Below are the mean nearest-neighbour distance and formation energy of 18 crystals of space group R3m. All values come from calculations with PET-OMat-S in UPET.

```
crystal,mean nearest-neighbour distance (Å),formation energy (eV/atom)
YSc3GaN5,2.2616,-1.492
TiTaCN,2.1707,-1.133
Zn5Te2S3,2.4178,-0.609
Al5AsP4,2.3916,-0.593
ZnCdTeSe,2.5842,-0.560
Cd4HgSe5,2.6909,-0.537
MnZnSeS,2.6117,-0.447
Al4Ga3As7,2.4850,-0.417
Zn3HgTe3Se,2.6608,-0.399
Ga7Sb6As,2.6447,-0.156
AlCu3Pt,2.5747,-0.120
Ni3IrSn4,2.6377,-0.103
Si4Ge5Sn,2.4418,0.064
VGe2Sb,2.6132,0.192
In3B2As5,2.3508,0.195
BSbP2,2.1475,0.206
SiGe2Pb,2.5120,0.238
CrCd2Pt2Ru,2.6564,0.349
```

At 0.349 eV/atom, the formation energy of CrCd2Pt2Ru is the highest in the set. That of YSc3GaN5, -1.492 eV/atom, is the lowest. No clear link between the mean nearest-neighbour distance and the formation energy appears among these crystals.